**Mean nearest-neighbour distance and surface energy in a set of films with (110) faces**

All of the numbers in the following table come from calculations with PBEsol, run in SIESTA. They give the mean nearest-neighbour distance and surface energy of 8 films with (110) faces.

| crystal | crystal structure | film | mean nearest-neighbour distance (Å) | surface energy (J/m²) |
|---|---|---|---|---|
| LiIn(110) | CsCl type | 14.2 Å | 2.94 | 0.6 |
| LaAlGe(110) | I4_1md | 6.2 Å | 2.68 | 1.1 |
| MgPd(110) | CsCl type | 9.0 Å | 2.69 | 1.4 |
| LuAu(110) | CsCl type | 9.8 Å | 2.91 | 1.4 |
| SrLi4N2(110) | I4_1/amd | 6.7 Å | 2.00 | 1.6 |
| ZnCu(110) | CsCl type | 10.3 Å | 2.50 | 1.9 |
| Cu(110) | fcc | 5.1 Å | 2.46 | 2.4 |
| TiN(110) | rock salt | 9.0 Å | 2.04 | 3.1 |

If we sort the table by mean nearest-neighbour distance, LiIn(110) comes out on top with 2.94 Å, and SrLi4N2(110) sits at the bottom with 2.00 Å. The surface energy and the mean nearest-neighbour distance generally move in opposite directions here: where the surface energy is higher, the mean nearest-neighbour distance is usually smaller. An exception can be found in Cu(110) and SrLi4N2(110). With 2.4 J/m², Cu(110) has a higher surface energy than SrLi4N2(110) with 1.6 J/m², yet its mean nearest-neighbour distance (2.46 Å) is larger than the mean nearest-neighbour distance of SrLi4N2(110) (2.00 Å).